# Computed band gaps for crystals of space group Cm

For 9 crystals of space group Cm, the band gaps were calculated with r2SCAN using the unnamed code, and the results are given in the table. No calculation is required for the mean atomic mass, which is determined by the formula.

```
crystal   mean atomic mass (u)  band gap (eV)
Ga3BAs4                   65.0           0.67
SnSe                      98.8           0.41
RbMgSbO3                  46.6           3.59
YAl7N8                    24.4           3.78
B4C                       11.1           3.22
Al3BSb4                   72.3           0.36
Al2GaN3                   27.6           3.87
MgZn7O8                   38.1           1.54
SnO2                      50.2           2.25
```

The largest band gap in the table is found for Al2GaN3 (3.87 eV), and the smallest band gap for Al3BSb4 (0.36 eV). An inverse relation between band gap and mean atomic mass is seen: the crystals with a larger band gap mostly show a lower mean atomic mass. An exception to this tendency is provided by Al2GaN3 and B4C: Al2GaN3 has the larger band gap of the two (3.87 eV against 3.22 eV), yet its mean atomic mass (27.6 u) is higher than that of B4C (11.1 u).